## Calculated density of states near the Fermi level and Fermi velocity of crystals of two elements

These are calculated values, not measured ones: density of states near the Fermi level and Fermi velocity for 11 crystals of two elements, computed with LDA using FLEUR MaX-R8.1. Before these calculations, the structures had been relaxed with PBEsol. The mean atomic mass column needs no calculation, since it is fixed by the formula.

| crystal | structure | mean atomic mass (u) | DOS within 0.2 eV of the Fermi level (states/eV per atom) | mean Fermi velocity (×10⁵ m/s) |
|---|---|---|---|---|
| TiCo | WC type | 53 | 1.346 | 2.253 |
| YTe | WC type | 108 | 1.335 | 2.688 |
| CoCu | WC type | 61 | 1.186 | 2.818 |
| CoGe | CsCl type | 66 | 1.013 | 2.868 |
| LuMg3 | Cu3Au type | 62 | 0.798 | 5.269 |
| PtMo | WC type | 146 | 0.752 | 5.716 |
| AgO | P4_2/mmc | 62 | 0.443 | 3.571 |
| LiCd | Fd-3m | 60 | 0.328 | 10.286 |
| Al3Pt | C2/m | 69 | 0.327 | 8.083 |
| NbN | NiAs type | 53 | 0.203 | 4.735 |
| NbAs | WC type | 84 | 0.201 | 3.315 |

The density of states near the Fermi level and the Fermi velocity tend to move in opposite directions in this table. Compare PtMo with NbAs: at 0.752 states/eV per atom against 0.201 states/eV per atom, the density of states near the Fermi level of PtMo is higher, while its Fermi velocity of 5.716 ×10⁵ m/s is higher than the 3.315 ×10⁵ m/s of NbAs. The Fermi velocity ranges from 2.253 ×10⁵ m/s for TiCo up to 10.286 ×10⁵ m/s for LiCd.